# Fermi velocity, volume per atom and density of states near the Fermi level for a set of crystals of three elements

The following 6 crystals of three elements were calculated with rev-vdW-DF2 in Quantum ESPRESSO, and the table gives their Fermi velocity, volume per atom and density of states near the Fermi level. Mean atomic masses follow from the formula of each crystal and are not results of the calculations.

| crystal | mean Fermi velocity (×10⁵ m/s) | volume per atom (Å³) | DOS within 0.2 eV of the Fermi level (states/eV per atom) | mean atomic mass (u) |
|---|---|---|---|---|
| TlAuO2 (P4mm) | 3.7 | 15.492 | 0.72 | 108.34 |
| Li2MgTl (Heusler) | 10.0 | 19.150 | 0.32 | 60.64 |
| ZnCuO2 (P4mm) | 5.4 | 12.094 | 0.22 | 40.23 |
| TaNbRu2 (P4/mmm) | 3.9 | 15.845 | 0.90 | 119.00 |
| TaNbMo2 (P4/mmm) | 6.9 | 16.580 | 0.62 | 116.44 |
| Li2MgPb (Heusler) | 8.5 | 19.555 | 0.26 | 61.35 |

There is a tendency for the volume per atom to be larger in crystals whose Fermi velocity is higher, with some exceptions. Li2MgTl and Li2MgPb do not follow this tendency. Li2MgTl has the higher Fermi velocity (10.0 ×10⁵ m/s against 8.5 ×10⁵ m/s), but its volume per atom (19.150 Å³) is smaller than that of Li2MgPb (19.555 Å³). The volume per atom ranges from 12.094 Å³ for ZnCuO2 to 19.555 Å³ for Li2MgPb.